Crystals that contain tin: mean nearest-neighbour distance and formation energy

Table contents: mean nearest-neighbour distance and formation energy of 6 crystals that contain tin, from PBEsol calculations performed with VASP.

```
crystal     structure  mean nearest-neighbour distance (Å)  formation energy (eV/atom)
Ge2SnN4        P2_1/m                               1.8645                       -0.04
Zn3CdSn2O8         Pm                               1.9977                       -1.50
SiGe4Sn          P3m1                               2.4604                        0.06
Ag2SiSn        Pmn2_1                               2.6895                        0.16
CdSnSb2          Amm2                               2.7855                        0.05
In2AgAu4Sn       Pmm2                               2.7913                       -0.14
```

The formation energy of Ag2SiSn, 0.16 eV/atom, is the maximum of the set. The minimum, -1.50 eV/atom, belongs to Zn3CdSn2O8. Formation energy and mean nearest-neighbour distance show no systematic correlation here.